**Screening of crystals that contain strontium by band gap and mean nearest-neighbour distance**

This table brings together the band gap and mean nearest-neighbour distance of 8 crystals that contain strontium. The numbers come from calculations with PBE in Quantum ESPRESSO.

```
crystal     structure  band gap (eV)  mean nearest-neighbour distance (Å)
SrPtSb3          I4mm            0.0                               2.8496
Sr2ZrSi2O8       P4bm            4.0                               1.8187
SrCaZn5Ni5       Cmm2            0.0                               2.5767
SrPbF4         P4/mmm            4.3                               2.5528
Sr6SnPbO2      P4/mmm            0.0                               2.8057
Sr2Cd5Co5       P-6m2            0.0                               2.6525
Sr3AlN3        P6_3/m            0.5                               2.1545
SrCaPb6        P4/mmm            0.0                               3.5008
```

Crystals with a larger band gap mostly have a smaller mean nearest-neighbour distance, though the trend is not strict. Compare SrPbF4 with Sr2ZrSi2O8: the band gap is larger for SrPbF4 (4.3 eV against 4.0 eV), while the mean nearest-neighbour distance is larger (2.5528 Å against 1.8187 Å).